Mean nearest-neighbour distance and minimum optical phonon frequency of crystals that contain molybdenum

The table lists the mean nearest-neighbour distance and minimum optical phonon frequency of 7 crystals that contain molybdenum, calculated with HSEsol in the unnamed plane-wave code.

```
crystal  structure  mean nearest-neighbour distance (Å)  min. optical phonon at Γ (cm⁻¹)
IrMo          Pmma                               2.6838                             39.8
RuMo          Pmma                               2.6356                            −55.3
RuMo2       I4/mmm                               2.6354                            −46.0
MoSi2         Cmcm                               2.5539                            158.7
NiMo          Pmma                               2.5444                             56.0
CoMo          Pmma                               2.5298                             74.4
MoB           Cmcm                               2.0666                            212.9
```

Crystals with a larger mean nearest-neighbour distance mostly have a lower minimum optical phonon frequency. The tendency does not hold for IrMo and RuMo. Although IrMo has a larger mean nearest-neighbour distance (2.6838 Å against 2.6356 Å), its minimum optical phonon frequency of 39.8 cm⁻¹ is higher than the −55.3 cm⁻¹ of RuMo. The minimum optical phonon frequency is highest for MoB, at 212.9 cm⁻¹, and lowest for RuMo, at −55.3 cm⁻¹.

The table lists imaginary phonon frequencies as negative numbers. Where one appears, the structure is not stable in this form.